Computed volume per atom, density and shear modulus for crystals that contain hafnium

We calculated the volume per atom, density and shear modulus of 15 crystals that contain hafnium using MACE-MPA-0+D3(BJ) as implemented in MACE 0.3.16, and the results are collected in the following table.

| crystal | structure | volume per atom (Å³) | density (g/cm³) | shear modulus (GPa) |
|---|---|---|---|---|
| Hf4As2BrClO4 | P1 | 15.920 | 9.07 | 43.49 |
| Zr3Hf3S2N6O | Cm | 13.286 | 8.11 | 67.18 |
| Hf2BrN2Cl | R3m | 17.467 | 7.93 | 24.68 |
| ZrHfSN2 | Cm | 13.873 | 7.89 | 59.47 |
| HfSe2 | CdI2 type | 23.913 | 7.79 | 25.80 |
| Hf4Se7S | Cm | 23.579 | 7.62 | 26.48 |
| Ba3HfSn2O9 | P-3m1 | 14.437 | 7.45 | 90.57 |
| Hf2Se3S | P3m1 | 23.333 | 7.42 | 24.80 |
| Zr3HfO8 | R-3m | 11.122 | 7.22 | 90.89 |
| BaZrHfSnO6 | Fmm2 | 14.840 | 6.96 | 62.84 |
| Ba3HfTi2O9 | Amm2 | 13.726 | 6.70 | 84.94 |
| HfIn2GeO7 | Cm | 14.329 | 6.24 | 38.25 |
| ZrHfSiGeO8 | I-4m2 | 11.451 | 6.02 | 87.63 |
| MgHfIn6O12 | C2 | 15.102 | 5.96 | 16.65 |
| Zr2HfTiO8 | C222 | 13.800 | 5.38 | 39.45 |

The highest shear modulus in the table is found for Zr3HfO8, at 90.89 GPa, and the lowest for MgHfIn6O12, at 16.65 GPa. The volume per atom tends to decrease as the shear modulus increases, so that crystals whose shear modulus is higher mostly show a smaller volume per atom. For Hf4Se7S and MgHfIn6O12 the tendency does not hold. With 26.48 GPa, the shear modulus of Hf4Se7S is higher than the 16.65 GPa of MgHfIn6O12, yet its volume per atom, 23.579 Å³, is larger than 15.102 Å³. The 3 crystals that contain barium have a mean shear modulus of 79.45 GPa, while the remaining ones average 45.40 GPa.